# Data set of volume per atom, band gap and density for crystals that contain beryllium

The volume per atom, band gap and density given here for 12 crystals that contain beryllium were obtained by calculation, using r2SCAN+rVV10 as implemented in the unnamed code.

| crystal | volume per atom (Å³) | band gap (eV) | density (g/cm³) |
|---|---|---|---|
| BeO (P4_2/mnm) | 7.079 | 8.1 | 2.933 |
| ZnBe3Se3S (R3m) | 17.623 | 3.0 | 4.256 |
| Be4S3O (P-43m) | 12.171 | 2.9 | 2.528 |
| ZnBe3Te3S (R3m) | 21.558 | 2.1 | 4.884 |
| ZnBe3TeSe2S (Cm) | 18.918 | 2.1 | 4.499 |
| BeC2 (rutile) | 9.614 | 1.9 | 1.902 |
| BeCdTeSe (P3m1) | 25.229 | 1.7 | 5.397 |
| BeCdSn2P4 (I-4) | 22.311 | 1.2 | 4.491 |
| La2BeSb2Te (P-6m2) | 38.355 | 0.8 | 4.747 |
| La2BeSb2S (P-6m2) | 34.268 | 0.4 | 4.542 |
| Be2PtRu (P4/mmm) | 10.849 | 0.0 | 12.022 |
| BeNi (CsCl type) | 8.615 | 0.0 | 6.525 |

There is a tendency, with some exceptions, for the density to be lower in crystals where the band gap is larger. Not every pair follows the trend. ZnBe3Te3S, whose band gap is larger than that of BeCdSn2P4 (2.1 eV versus 1.2 eV), has a density of 4.884 g/cm³, which is higher than the 4.491 g/cm³ found for BeCdSn2P4. Likewise, ZnBe3Se3S has a larger band gap than BeC2 (3.0 eV and 1.9 eV), yet the density of ZnBe3Se3S (4.256 g/cm³) is higher than the density of BeC2 (1.902 g/cm³).